## Table: minimum direct gap and mean nearest-neighbour distance of films with (110) faces

Entries: 15 films with (110) faces. Columns: minimum direct gap and mean nearest-neighbour distance, as calculated with PBE in VASP 6.6.1.

| crystal | crystal structure | film | minimum direct gap (eV) | mean nearest-neighbour distance (Å) |
|---|---|---|---|---|
| ZnTe(110) | zinc blende | 8.7 Å | 1.74 | 2.63 |
| Lu2Si2O7(110) | C2/m | 10.6 Å | 4.16 | 1.74 |
| NaLiCl2(110) | – | 8 Å, Li at the surface | 4.53 | 2.53 |
| Na2Se(110) | – | 10 Å, Na at the surface | 2.07 | 2.89 |
| SnO2(110) | – | 7 Å, Sn at the surface | 1.58 | 2.03 |
| PtSnSe4(110) | Imma | 8.2 Å | 0.36 | 2.52 |
| HgSe(110) | zinc blende | 11.1 Å | 0.31 | 2.66 |
| CsKTe3(110) | Cmc2_1 | 6.9 Å | 1.10 | 3.15 |
| ZrGeTe4(110) | Cmc2_1 | 11.5 Å | 0.52 | 2.75 |
| Zn2TeS(110) | – | 9 Å, S at the surface | 1.08 | 2.43 |
| Sc4InN5(110) | I4/mmm | 4.6 Å | 0.99 | 2.16 |
| Ga2SbP(110) | – | 9 Å, P at the surface | 0.47 | 2.49 |
| MgSnAs2(110) | I-42d | 4.3 Å | 1.28 | 2.56 |
| SnPbTe2(110) | P4/mmm | 19.4 Å | 0.66 | 3.12 |
| CdS(110) | zinc blende | 4.2 Å | 2.10 | 2.48 |

Knowing the mean nearest-neighbour distance of a crystal here says little about its minimum direct gap. For NaLiCl2(110) and PtSnSe4(110) the mean nearest-neighbour distance is close, 2.53 Å against 2.52 Å, while the minimum direct gap clearly differs, 4.53 eV against 0.36 eV.